**The entropy at 298 K, mean nearest-neighbour distance and Grüneisen parameter of crystals of space group Pa-3**

Calculations with PET-OMAD-S, run in UPET, supply the entropy at 298 K, mean nearest-neighbour distance and Grüneisen parameter of the 10 crystals of space group Pa-3 in the table.

| crystal | entropy at 298 K (J/(K·mol of atoms)) | mean nearest-neighbour distance (Å) | Grüneisen parameter at 300 K |
|---|---|---|---|
| MgTe2 | 40.9 | 2.826 | 1.4 |
| PtBi2 | 47.1 | 2.776 | 1.7 |
| PtSb2 | 37.9 | 2.678 | 1.4 |
| RhTe2 | 38.2 | 2.660 | 1.6 |
| RhSe2 | 33.7 | 2.483 | 1.7 |
| CuSe2 | 39.3 | 2.420 | 1.3 |
| FeS2 | 17.5 | 2.203 | 1.6 |
| CuS2 | 29.6 | 2.160 | 1.6 |
| SnO2 | 18.9 | 2.087 | 1.9 |
| GeO2 | 14.2 | 1.925 | 1.6 |

At the top of the range in mean nearest-neighbour distance stands MgTe2 with 2.826 Å. At the bottom stands GeO2 with 1.925 Å. As a rule, the crystals with the larger mean nearest-neighbour distance also show the higher entropy at 298 K. Compare PtSb2 with CuSe2: the mean nearest-neighbour distance of PtSb2, 2.678 Å, exceeds that of CuSe2, 2.420 Å, yet the entropy at 298 K of PtSb2, 37.9 J/(K·mol of atoms), is lower than the 39.3 J/(K·mol of atoms) of CuSe2.